Calculated values of minimum optical phonon frequency and volume per atom for 8 crystals of three elements are collected in the table. All calculations used optB88-vdW and were run in SIESTA.

| crystal | min. optical phonon at Γ (cm⁻¹) | volume per atom (Å³) |
|---|---|---|
| HfSiO4 (Cmmm) | 134.9 | 10.41 |
| ScInN2 (R-3m) | 130.9 | 12.36 |
| Li3PS4 (I-42m) | 93.1 | 19.73 |
| In4Sb3P (P-43m) | 36.6 | 34.00 |
| Cd2TeSe (R3m) | 25.3 | 32.77 |
| Zn2CdO3 (P6_3mc) | 21.2 | 13.46 |
| HfGeN2 (P4/mmm) | −81.9 | 12.21 |
| TiC2O6 (C222) | −115.3 | 11.62 |

Knowing the minimum optical phonon frequency of a crystal in this set says little about its volume per atom. The minimum optical phonon frequency ranges from −115.3 cm⁻¹ for TiC2O6 to 134.9 cm⁻¹ for HfSiO4. Negative entries in the phonon table denote imaginary frequencies. Any such entry indicates that the structure is unstable in the given form.